The table lists band gap and effective electron mass for 12 crystals that contain selenium, calculated with r2SCAN in GPAW 26.7.0. The crystal structures had been relaxed with PBEsol before these calculations.

```
crystal     structure  band gap (eV)  electron mass (mₑ)
Na8SeS3         Pm-3m            3.0               0.300
CdSe         wurtzite            1.1               0.099
Bi2SeO2        I4/mmm            0.9               0.188
AlGaSe3        Pmn2_1            1.1               0.225
Li8Se3O         Pm-3m            2.9               0.433
MgCd3Se2S2         Cm            1.5               0.161
GaAgSe2         I-42d            0.8               0.091
MgCd3Se2S2       P3m1            1.5               0.160
Cs4SeS4         P-43m            1.6               2.376
LiGaSe2         I-42d            2.7               0.279
RbAuSe           Cmcm            2.1               0.376
Zn4SeS3            Pm            2.5               0.187
```

The effective electron mass is largest for Cs4SeS4 (2.376 mₑ) and smallest for GaAgSe2 (0.091 mₑ). Crystals with a larger band gap mostly have a larger effective electron mass. The trend does not hold for Na8SeS3 and Cs4SeS4. Na8SeS3 has the larger band gap, 3.0 eV against 1.6 eV, but its effective electron mass is smaller, 0.300 mₑ against 2.376 mₑ. The tendency fails for MgCd3Se2S2 (P3m1) and Bi2SeO2 too: although the band gap of MgCd3Se2S2 (P3m1) (1.5 eV) is larger than that of Bi2SeO2 (0.9 eV), its effective electron mass (0.160 mₑ) is smaller than that of Bi2SeO2 (0.188 mₑ).